Each of the 9 carbon interstitials below appears with its density of states near the Fermi level and defect formation energy. The values come from calculations with PBEsol in VASP.

<table>
<tr><th>crystal</th><th>crystal structure</th><th>defect</th><th>DOS within 0.4 eV of the Fermi level (states/eV per atom)</th><th>defect formation energy (eV)</th></tr>
<tr><td>Ta</td><td>bcc</td><td>C interstitial, cell of 33 atoms</td><td>1.1</td><td>−0.887</td></tr>
<tr><td>ZrTiH2</td><td>Pmmm</td><td>C interstitial, cell of 33 atoms</td><td>0.5</td><td>−0.567</td></tr>
<tr><td>IrMo</td><td>R-3m</td><td>C interstitial, cell of 33 atoms</td><td>0.8</td><td>0.843</td></tr>
<tr><td>NiSi</td><td>Pmmn</td><td>C interstitial, cell of 33 atoms</td><td>0.3</td><td>3.651</td></tr>
<tr><td>CoTe2</td><td>Pnnm</td><td>C interstitial, cell of 25 atoms</td><td>0.7</td><td>4.055</td></tr>
<tr><td>Zr4CN3</td><td>Pm-3m</td><td>C interstitial, cell of 33 atoms</td><td>0.3</td><td>4.505</td></tr>
<tr><td>Nb2CN</td><td>R-3m</td><td>C interstitial, cell of 29 atoms</td><td>0.3</td><td>4.538</td></tr>
<tr><td>TiC</td><td>rock salt</td><td>C interstitial, cell of 33 atoms</td><td>0.2</td><td>4.784</td></tr>
<tr><td>TiN</td><td>rock salt</td><td>C interstitial, cell of 33 atoms</td><td>0.4</td><td>5.814</td></tr>
</table>

The defect formation energy ranges from −0.887 eV for the C interstitial in Ta to 5.814 eV for the C interstitial in TiN. The table shows a tendency for the defect formation energy to decrease as the density of states near the Fermi level increases. One exception involves the C interstitial in TiN and the C interstitial in NiSi. Although the C interstitial in TiN has the higher density of states near the Fermi level, with 0.4 states/eV per atom against 0.3 states/eV per atom, its defect formation energy of 5.814 eV is higher than that of the C interstitial in NiSi, 3.651 eV. A mean defect formation energy of 4.952 eV characterizes the 3 crystals that contain nitrogen, while the remaining crystals average 1.980 eV. Each defect is neutral, and its energy counts atoms as exchanged with the pure elements.